For 9 crystals that contain arsenic, the table reports the density and density of states near the Fermi level. These are calculated values: GPAW was used with r2SCAN+D3(BJ) throughout. Please keep in mind that the mean atomic mass follows from the formula alone and did not come out of the calculations.

| crystal | structure | mean atomic mass (u) | density (g/cm³) | DOS within 0.2 eV of the Fermi level (states/eV per atom) |
|---|---|---|---|---|
| SiAs2C | Pmn2_1 | 47 | 4.654 | 0.1 |
| MgSiAs2 | P3m1 | 51 | 3.549 | 0.1 |
| AlAs | rock salt | 51 | 4.712 | 0.3 |
| AsS | NiAs type | 53 | 4.844 | 0.4 |
| AsS | rock salt | 53 | 4.816 | 0.6 |
| AsS | zinc blende | 53 | 3.498 | 0.6 |
| As2TeC2 | P-3m1 | 60 | 6.148 | 0.2 |
| GaAs | rock salt | 72 | 6.456 | 0.5 |
| GaAs | NiAs type | 72 | 6.391 | 0.4 |

The density ranges from 3.498 g/cm³ for AsS (zinc blende) to 6.456 g/cm³ for GaAs (rock salt). The mean atomic mass and the density tend to go together in this table: a higher mean atomic mass usually comes with a higher density.

AsS (zinc blende) and AlAs go against this tendency. The mean atomic mass of AsS (zinc blende) (53 u) is higher than that of AlAs (51 u), yet its density (3.498 g/cm³) is lower than the density of AlAs (4.712 g/cm³). Although the atoms of AsS (zinc blende) are heavier, AsS (zinc blende) has the lower density. This is because each atom occupies more space: 25.39 Å³, compared with 17.96 Å³ in AlAs.